## Point defects in crystals that contain zinc compared by defect formation energy and maximum shift of a host atom

Here we compare 18 point defects in crystals that contain zinc. We calculate their defect formation energy and maximum shift of a host atom with PET-OMat-S, using UPET 0.3.1.

```
crystal      crystal structure                                                                               defect  defect formation energy (eV)  max. shift of a host atom (Å)
CaZnO2                    P3m1                                    Ca-on-Zn antisite (site 2 of 3), cell of 36 atoms                        -3.434                            0.3
MgZnCdO3                  P3m1                                                  Cd-on-Zn antisite, cell of 24 atoms                         0.971                            0.1
Zn2Cd2Se3S                  Pm                                                     S interstitial, cell of 33 atoms                         1.197                            1.2
Zn2Cd3HgSe6               P3m1                                           Se vacancy (site 3 of 6), cell of 35 atoms                         1.651                            1.7
NaZnAs                  P4/nmm        As-on-Zn antisite, +2.25% biaxial strain in the (001) plane, cell of 24 atoms                         1.757                            0.1
ZnS                     P6_3mc  S vacancy (site 2 of 2), +1.6% biaxial strain in the (0001) plane, cell of 31 atoms                         1.978                            0.7
Mg2Zn2HgTe5                R3m                                    Mg-on-Te antisite (site 1 of 5), cell of 30 atoms                         2.200                            1.9
BaZnAsF                 P4/nmm                                                         As vacancy, cell of 31 atoms                         2.239                            0.2
ZnCd3Se4                 P-43m                                                         Se vacancy, cell of 31 atoms                         2.515                            0.6
Ca3Zn2Cu2P4              P-3m1                                     Zn-on-P antisite (4-fold site), cell of 44 atoms                         2.688                            0.2
Mg2ZnO3                  P-3m1                                                  Zn-on-Mg antisite, cell of 24 atoms                         2.806                            0.0
ZnCdTe2                    R3m                          Cd-on-Te antisite (next to 1 Cd and 3 Zn), cell of 28 atoms                         2.857                            0.2
Zn2SeS                   P-4m2                                                    Zn interstitial, cell of 33 atoms                         2.982                            0.1
MgZn3O4                  P-43m                                                    Cu interstitial, cell of 33 atoms                         3.165                            0.9
Zn2SiSnO6                   R3                                                    Si interstitial, cell of 41 atoms                         3.271                            1.0
Zn2BeTeSe2                P3m1                                                  Zn-on-Te antisite, cell of 24 atoms                         3.867                            0.1
ZnCdO2                    P3m1                                           Cd vacancy (site 3 of 3), cell of 35 atoms                         4.622                            0.3
ZnSe                  wurtzite                                                     C interstitial, cell of 37 atoms                         5.021                            1.0
```

We see no clear link between the defect formation energy and the maximum shift of a host atom here.

We treat the defects as neutral and take the pure elements as the source and sink of exchanged atoms.